Point defects in crystals that contain magnesium, gap between filled and empty levels and maximum atomic spin moment

Below are the gap between filled and empty levels and maximum atomic spin moment for 7 point defects in crystals that contain magnesium. I computed every value with rev-vdW-DF2 in VASP 6.6.1.

| crystal | crystal structure | defect | gap between filled and empty levels (eV) | max. spin moment of an atom (μB) |
|---|---|---|---|---|
| Mg2H2O3 | P-3m1 | H vacancy, cell of 27 atoms | 0.00 | 0.500 |
| MgZnCl4 | P-4m2 | 12.5% Se | 0.66 | 0.514 |
| Mg3H4O5 | P-3m1 | Sb-doped, cell of 48 atoms | 0.04 | 0.272 |
| MgCl2 | CdI2 type | Mg vacancy, cell of 26 atoms | 0.00 | 0.224 |
| MgIn2Se4 | R-3m | Fe-doped, cell of 28 atoms | 0.00 | 3.323 |
| MgSnO3 | R3m | Al-doped, +2% biaxial strain in the (0001) plane, cell of 35 atoms | 0.00 | 0.157 |
| Mg3ICl5 | P31m | Mg-on-Cl antisite (site 1 of 2), cell of 27 atoms | 0.42 | 0.052 |

The maximum atomic spin moment of Fe-doped MgIn2Se4, 3.323 μB, is the largest maximum atomic spin moment here, while that of the Mg-on-Cl antisite in Mg3ICl5, 0.052 μB, is the smallest maximum atomic spin moment. In these crystals the gap between filled and empty levels and the maximum atomic spin moment look unrelated.